## Comparing defect formation energy and outward shift of the neighbours across point defects in crystals that contain platinum

We use UPET with PET-OMat-S to calculate the defect formation energy and outward shift of the neighbours of 9 point defects in crystals that contain platinum. The table shows the results.

\begin{tabular}{lrrrr}
\hline
crystal & crystal structure & defect & defect formation energy (eV) & mean outward shift of neighbours (Å) \\
\hline
Ti4Ni3PtSi4 & Pm & Ni vacancy (site 1 of 3), cell of 23 atoms & 2.068 & -0.182 \\
Co2PtSi6 & Immm & Co vacancy, cell of 35 atoms & 2.836 & -0.071 \\
NbPt2Si3 & Pmc2\_1 & Pt vacancy (10-fold site), cell of 23 atoms & 2.254 & -0.066 \\
Ni3Pt & Cu3Au type & Ni vacancy, cell of 31 atoms & 1.257 & -0.023 \\
Fe2Co3Pt3 & P-4m2 & Co vacancy (next to 4 Co, 4 Fe and 4 Pt), cell of 31 atoms & 1.784 & -0.007 \\
PtSe2 & – & Pt-on-Se antisite, sheet, cell of 36 atoms & 1.559 & 0.004 \\
Al2Pt & antifluorite & Al vacancy, cell of 23 atoms & 2.191 & 0.061 \\
Al8Cu3Pt & C222 & Al-on-Cu antisite (site 2 of 3), cell of 36 atoms & 0.635 & 0.084 \\
PtSnTeSe2S & – & Sn-on-Te antisite, sheet, cell of 36 atoms & 0.792 & 0.087 \\
\hline
\end{tabular}

At 2.836 eV, the defect formation energy of the Co vacancy in Co2PtSi6 is the highest defect formation energy in the table. The lowest defect formation energy belongs to the Al-on-Cu antisite in Al8Cu3Pt, with 0.635 eV. Crystals with a higher defect formation energy tend to have a smaller outward shift of the neighbours. The Al vacancy in Al2Pt does not follow this trend. Its defect formation energy is higher than that of the Ni vacancy in Ni3Pt (2.191 eV against 1.257 eV), but its outward shift of the neighbours is larger (0.061 Å against -0.023 Å). The same happens with the Pt vacancy in NbPt2Si3 and the Ni vacancy in Ti4Ni3PtSi4. The Pt vacancy in NbPt2Si3 has the higher defect formation energy, at 2.254 eV compared with 2.068 eV for the Ni vacancy in Ti4Ni3PtSi4, but its outward shift of the neighbours is larger, at -0.066 Å against -0.182 Å. Averaged over the 3 crystals that contain silicon, the defect formation energy is 2.386 eV. For the remaining crystals, the mean is 1.370 eV. Each defect is neutral, and its energy refers to exchange of atoms with the pure elements.